# Point defects in crystals that contain lithium compared by defect formation energy, maximum shift of a host atom and outward shift of the neighbours

For 9 point defects in crystals that contain lithium, the defect formation energy, maximum shift of a host atom and outward shift of the neighbours were calculated with PET-OMAD-S in UPET. The results are listed in the table below.

```
crystal     crystal structure                                                               defect  defect formation energy (eV)  max. shift of a host atom (Å)  mean outward shift of neighbours (Å)
LiMg2Pt               Heusler                                         Mg vacancy, cell of 31 atoms                           1.2                            0.9                                 -0.43
Li2MgSi                 P-43m           Mg vacancy (next to 8 Li, 2 Mg and 4 Si), cell of 31 atoms                           0.6                            1.0                                 -0.24
LiPt                  WC type                                         Li vacancy, cell of 35 atoms                           0.1                            0.1                                 -0.05
Li                       R-3m  Li vacancy, +2% biaxial strain in the (111) plane, cell of 35 atoms                           0.6                            0.1                                 -0.04
LiHf2InRh4               R-3m                                  Hf-on-Li antisite, cell of 32 atoms                          -0.7                            0.1                                 -0.01
LiB2C4                   Cmmm                                         Li vacancy, cell of 27 atoms                           2.1                            0.0                                  0.00
LiCu2P2                I4/mmm                                  Cu-on-Li antisite, cell of 25 atoms                           1.9                            0.3                                  0.01
LiTi2O4                spinel                                         Ti vacancy, cell of 27 atoms                           3.1                            0.3                                  0.19
NaLiSc2Te4             P4/mmm                 Te vacancy (next to 2 Li and 4 Sc), cell of 31 atoms                           3.0                            0.2                                  0.20
```

As a rule, a larger outward shift of the neighbours goes with a higher defect formation energy, though not in every case. The Hf-on-Li antisite in LiHf2InRh4 and the Mg vacancy in LiMg2Pt run against this tendency. Although the outward shift of the neighbours of the Hf-on-Li antisite in LiHf2InRh4 is larger, -0.01 Å as against -0.43 Å, its defect formation energy (-0.7 eV) is lower than that of the Mg vacancy in LiMg2Pt (1.2 eV). The defect formation energy is highest for the Ti vacancy in LiTi2O4 (3.1 eV) and lowest for the Hf-on-Li antisite in LiHf2InRh4 (-0.7 eV).

The defects are neutral, and their energies refer to atoms exchanged with the pure elements.